**Density and mean nearest-neighbour distance of crystals that contain zirconium**

Calculations with PBEsol+U in SIESTA give the density and mean nearest-neighbour distance shown here. The set holds 9 crystals that contain zirconium. The formula fixes the mean atomic mass. It is not an output of the calculations.

```
crystal,structure,mean atomic mass (u),density (g/cm³),mean nearest-neighbour distance (Å)
Zr2HfTiO8,I-42m,44.73,6.81,1.993
ZrHf2TiO8,C222,52.01,6.43,2.016
Zr2HfTiSe8,I-42m,86.71,6.16,2.583
Ba2ZrTiO6,P4mm,50.97,6.14,2.155
Sr2ZrTiO6,Pmm2,41.03,5.17,2.129
Zr2HfTiS8,I-42m,55.44,4.63,2.448
ZrTiO4,I-4m2,33.85,4.34,1.991
Zr2N2O,I4/mmm,45.29,4.27,2.037
MgZrO3,P4mm,32.71,3.90,2.020
```

Zr2HfTiSe8 has the largest mean nearest-neighbour distance in the table, at 2.583 Å. ZrTiO4 has the smallest mean nearest-neighbour distance, at 1.991 Å. There is a tendency here. Crystals with a higher mean atomic mass mostly show a larger mean nearest-neighbour distance too. Take ZrHf2TiO8 and Sr2ZrTiO6. ZrHf2TiO8 has the higher mean atomic mass, 52.01 u against 41.03 u. But its mean nearest-neighbour distance is smaller, 2.016 Å against 2.129 Å.